### Distance to the site's neighbours and density of states near the Fermi level of point defects in crystals that contain molybdenum

The values in the following table, the distance to the site's neighbours and density of states near the Fermi level of 8 point defects in crystals that contain molybdenum, were obtained from rev-vdW-DF2 calculations in CP2K 2026.2.

```
crystal	crystal structure	defect	mean distance to neighbours (Å)	DOS within 0.4 eV of the Fermi level (states/eV per atom)
NbMoSeS3	P3m1	P-doped, cell of 24 atoms	2.44	0.385
TaMoSe2S2	R3m	Cl-doped, cell of 24 atoms	2.51	0.477
Al5Mo	R-3c	12.5% W	2.79	0.245
W3MoTe8	Pm	12.5% Br	2.81	0.283
TaMoSe4	P-6m2	Bi-doped, cell of 24 atoms	2.83	0.264
PtMoTe4	P-6m2	Nb-doped, cell of 24 atoms	2.83	0.460
WMoTe3Se	Pm	16.7% Bi	2.93	0.433
Nb2Mo2Se3S5	P3m1	16.7% Sb	3.04	0.376
```

In this table, the density of states near the Fermi level and the distance to the site's neighbours show no clear relation to each other. Among the crystals, 3 contain sulfur. Their distance to the site's neighbours averages 2.66 Å, while that of the others averages 2.84 Å.